What follows is a table of band gaps for 16 crystals of space group R3m, computed with LDA in Quantum ESPRESSO 7.5. Before these calculations, the structures were relaxed with r2SCAN, which is a different method from the one used for the values here. The mean atomic mass column did not need any calculation, since it comes straight from the chemical formula. As a rule, band gaps from LDA come out smaller than those from measurements.

| crystal | band gap (eV) | mean atomic mass (u) |
|---|---|---|
| ScZn3InO6 | 1.072 | 41 |
| Al5B2N7 | 2.981 | 18 |
| TiVCN | 0.000 | 31 |
| Al2Ga3As5 | 0.606 | 64 |
| Al7As6P | 1.297 | 48 |
| Si8Ge5C | 0.000 | 43 |
| Cs2SnBr3Cl3 | 1.681 | 81 |
| Al5B2As7 | 0.406 | 49 |
| K4CdAsP | 0.595 | 54 |
| CoNi2Ru2Si10 | 0.000 | 44 |
| Ga3B2P4N | 0.000 | 37 |
| Al2Ga2Sb3As | 0.148 | 79 |
| AlGa4As2P3 | 0.963 | 55 |
| Si9Ge | 0.445 | 33 |
| Si8GeC | 0.000 | 31 |
| TiTaSiC | 0.000 | 67 |

If you sort the crystals by mean atomic mass, the band gap jumps around without any clear trend. Averaged over the 4 crystals that contain carbon, the band gap is 0.000 eV. For the remaining crystals the mean is 0.850 eV.